## Point defects in crystals that contain iron: maximum atomic spin moment and density of states near the Fermi level

This brief covers 14 point defects in crystals that contain iron. The maximum atomic spin moment and density of states near the Fermi level in the table come from my r2SCAN calculations in the unnamed plane-wave code. Structures had been relaxed with PBEsol prior to these runs.

```
crystal       crystal structure                                                                        defect  max. spin moment of an atom (μB)  DOS within 0.4 eV of the Fermi level (states/eV per atom)
SrFe2As2                 I4/mmm                                                  As vacancy, cell of 24 atoms                               2.6                                                      0.741
MnFe6Pt                  P4/mmm                                           Fe-on-Mn antisite, cell of 32 atoms                               3.2                                                      0.736
Fe3Sn                     Fm-3m                          Fe vacancy (next to 4 Fe and 4 Sn), cell of 31 atoms                               2.8                                                      0.705
FeCo2NiB2                    Cm                                                  Fe vacancy, cell of 35 atoms                               2.6                                                      0.679
FeGe                      P2_13                                                    Ru-doped, cell of 32 atoms                               1.9                                                      0.675
Fe3Ni4Pd3Pt2               P2/m                                                                      12.5% Cu                               3.4                                                      0.627
FeNi                     P4/mmm                                                  Ni vacancy, cell of 31 atoms                               2.9                                                      0.595
Fe3C                       Pnma                                                    Co-doped, cell of 32 atoms                               2.3                                                      0.552
FeNiPt2                  P4/mmm                                                  Fe vacancy, cell of 31 atoms                               3.5                                                      0.551
FeCoB                      Ima2  Co-on-Fe antisite, +1.5% biaxial strain in the (001) plane, cell of 24 atoms                               2.5                                                      0.533
MnFe2NiB2                  Fmm2                                                    Cu-doped, cell of 36 atoms                               2.6                                                      0.509
In2FeS4                  spinel                                                     O-doped, cell of 28 atoms                               3.2                                                      0.235
FeP                        Pnma                                                  Fe vacancy, cell of 31 atoms                               1.1                                                      0.201
FeCuSe2                   P-42m                            Fe-on-Cu antisite (10-fold site), cell of 32 atoms                               3.2                                                      0.130
```

I find the highest density of states near the Fermi level for the As vacancy in SrFe2As2 (0.741 states/eV per atom) and the lowest for the Fe-on-Cu antisite in FeCuSe2 (0.130 states/eV per atom). I find no clear link between the density of states near the Fermi level and the maximum atomic spin moment for these crystals. I note that Co-doped Fe3C and the Fe vacancy in FeNiPt2 are close in density of states near the Fermi level, 0.552 states/eV per atom versus 0.551 states/eV per atom, yet far apart in maximum atomic spin moment, 2.3 μB versus 3.5 μB.